**Computed longitudinal speed of sound, mean nearest-neighbour distance, Poisson's ratio and estimated Vickers hardness for crystals that contain arsenic**

Listed below are 9 crystals that contain arsenic with their longitudinal speed of sound, mean nearest-neighbour distance, Poisson's ratio and estimated Vickers hardness, all calculated with r2SCAN using the unnamed plane-wave code.

| crystal | structure | longitudinal speed of sound (km/s) | mean nearest-neighbour distance (Å) | Poisson's ratio | estimated Vickers hardness (GPa) |
|---|---|---|---|---|---|
| Ga5AsP3N | Imm2 | 6.097 | 2.2715 | 0.2418 | 9.04 |
| Ga3AsP2 | Imm2 | 5.835 | 2.3731 | 0.2296 | 8.21 |
| Al2Ga2As3P | Fmm2 | 5.811 | 2.4071 | 0.2434 | 7.27 |
| Al3As2P | P3m1 | 6.609 | 2.4133 | 0.2551 | 7.11 |
| GaInAsP | Pm | 4.955 | 2.4422 | 0.2629 | 5.96 |
| Ga3InSb2As2 | Fmm2 | 4.341 | 2.5505 | 0.2485 | 5.22 |
| GaIn3As2P2 | Pm | 4.682 | 2.4977 | 0.2763 | 5.20 |
| GaIn3Sb2As2 | Fmm2 | 3.988 | 2.6063 | 0.2750 | 4.14 |
| In6Sb3AsP2 | Pmm2 | 4.016 | 2.6885 | 0.2878 | 3.89 |

In general, the estimated Vickers hardness is lower where the mean nearest-neighbour distance is larger. The tendency does not hold for Ga3InSb2As2 and GaIn3As2P2. Although Ga3InSb2As2 has a larger mean nearest-neighbour distance, 2.5505 Å against 2.4977 Å, its estimated Vickers hardness of 5.22 GPa is higher than the 5.20 GPa of GaIn3As2P2.